### Results for crystals of space group Pmn2_1, formation energy and volume per atom

The table lists 16 crystals of space group Pmn2_1. For each, the formation energy and volume per atom come from PBEsol calculations run in GPAW 26.7.0.

| crystal | formation energy (eV/atom) | volume per atom (Å³) |
|---|---|---|
| Zn2SeS | −0.74 | 20.71 |
| Pt2SiGe | −0.61 | 15.56 |
| TiMoSi2 | −0.59 | 14.25 |
| FeNiSi2 | −0.57 | 11.58 |
| TiMoS5 | −0.53 | 22.88 |
| TiCoSiGe | −0.48 | 13.26 |
| PtIrGe2 | −0.47 | 15.70 |
| GaAgHg2S4 | −0.37 | 23.36 |
| FeCoAs2 | −0.35 | 12.90 |
| AgAuPdSn | −0.24 | 17.30 |
| AlSbAsP | −0.05 | 24.52 |
| Au3PS4 | 0.00 | 20.87 |
| SnGeSiC | 0.19 | 16.80 |
| NbSiSnC | 0.19 | 15.41 |
| Ge3C | 0.42 | 16.93 |
| ZnGeB2C | 0.47 | 12.39 |

For this set, the volume per atom and the formation energy appear unrelated. The mean volume per atom is 21.95 Å³ for the 4 crystals that contain sulfur and 15.55 Å³ for the remainder. For PtIrGe2 and NbSiSnC, the volume per atom hardly differs (15.70 Å³, 15.41 Å³), while the formation energy does (−0.47 eV/atom, 0.19 eV/atom). Of the crystals in the table, AlSbAsP has the largest volume per atom, 24.52 Å³, and FeNiSi2 the smallest volume per atom, 11.58 Å³.

The calculations do not establish that all of these crystals can be made. A few of them exist only on paper.